## Values of band gap and formation energy in crystals that contain selenium

Calculations with r2SCAN, run in GPAW, provide the band gap and formation energy of the 13 crystals that contain selenium below. The formula of each crystal fixes its mean atomic mass, so this column is not a calculated result.

```
crystal      structure  band gap (eV)  formation energy (eV/atom)  mean atomic mass (u)
LiAlSe2         Pna2_1            3.8                       −1.26                 47.97
Mg4TeSe3         P-43m            2.7                       −1.35                 57.72
Na3CaLuSe4       P-43m            2.9                       −1.45                 66.66
Mg5PbTeSe4S         Cm            1.8                       −1.21                 67.02
ZnCd2SeS2        I-4m2            1.5                       −0.83                 72.22
Ge8TeSe7          C2/m            0.0                       −0.12                 78.84
Cd2SeS          P6_3mc            1.2                       −0.78                 83.96
TlMo6Se8           R-3            0.0                       −0.61                 94.12
Hf2TiNbSe8        Cmm2            0.0                       −1.17                 94.13
TlCuSeS           Pmm2            0.0                       −0.32                 94.74
TaSe4           P4/mcc            0.0                       −0.56                 99.37
Cs2Pd2PtSe4       Fmmm            1.2                       −0.86                109.96
Cs2PbSe3          C2/m            1.4                       −0.96                118.32
```

A higher formation energy generally goes along with a smaller band gap in this table, although the trend is not strict. Against the trend, the band gap of Cd2SeS is larger than that of Hf2TiNbSe8, 1.2 eV against 0.0 eV, although its formation energy is higher, −0.78 eV/atom against −1.17 eV/atom.